## Work function and density of states near the Fermi level in a set of films with (11-20) faces

The table below gives the work function and density of states near the Fermi level of 8 films with (11-20) faces, calculated with PBE in PySCF. Prior to these calculations, all structures had been relaxed using PBEsol.

| crystal | crystal structure | film | work function (eV) | DOS within 0.2 eV of the Fermi level (states/eV per atom) |
|---|---|---|---|---|
| AlAs(11-20) | – | 9 Å, As at the surface | 5.186 | 0.249 |
| WN(11-20) | WC type | 8.5 Å | 4.513 | 0.521 |
| CuSn(11-20) | NiAs type | 6.2 Å | 4.436 | 0.539 |
| RuMo(11-20) | WC type | 5.5 Å | 4.436 | 1.141 |
| MoP(11-20) | WC type | 6.4 Å | 4.681 | 0.738 |
| TaGe2Sb(11-20) | R3m | 7.3 Å | 4.525 | 0.426 |
| SnGeSiC(11-20) | P3m1 | 5.6 Å | 5.010 | 0.344 |
| Al6Ag(11-20) | R-3 | 3.8 Å | 4.500 | 0.361 |

Taken as a whole, the table suggests that a lower density of states near the Fermi level usually accompanies a larger work function. An exception is MoP(11-20) compared with Al6Ag(11-20): although the work function of MoP(11-20) is larger (4.681 eV against 4.500 eV), its density of states near the Fermi level is higher (0.738 states/eV per atom against 0.361 states/eV per atom).